The table lists density and linear thermal expansion coefficient at 300 K for 11 crystals that contain tellurium, calculated with PET-OMAD-S in UPET.

| crystal | structure | density (g/cm³) | linear thermal expansion at 300 K (×10⁻⁶/K) |
|---|---|---|---|
| Cd2TeS | Cm | 5.469 | 5 |
| ZnCd3Te4 | P-43m | 5.817 | 9 |
| AlInCu2Te4 | I-4 | 5.708 | 8 |
| K3La2YTe6 | C2/m | 4.731 | 19 |
| MgCdTe2 | Cm | 4.813 | 5 |
| Ca2TeSe | P4/mmm | 4.199 | 13 |
| AlGaAg2Te4 | I-4 | 5.689 | 7 |
| Sr2TeSe | P4/mmm | 4.792 | 14 |
| TeSe5 | C2 | 5.716 | 24 |
| Be2TeSe | P-4m2 | 4.797 | 8 |
| Zn2TeSe | R3m | 5.565 | 9 |

Density and linear thermal expansion coefficient at 300 K show no clear relation in this table. Averaged over the 3 crystals that contain cadmium, linear thermal expansion coefficient at 300 K is 6 ×10⁻⁶/K. Over the remaining crystals it is 13 ×10⁻⁶/K. With density of 5.708 g/cm³ and 5.716 g/cm³, AlInCu2Te4 and TeSe5 are near twins in that respect. In linear thermal expansion coefficient at 300 K they differ: 8 ×10⁻⁶/K and 24 ×10⁻⁶/K.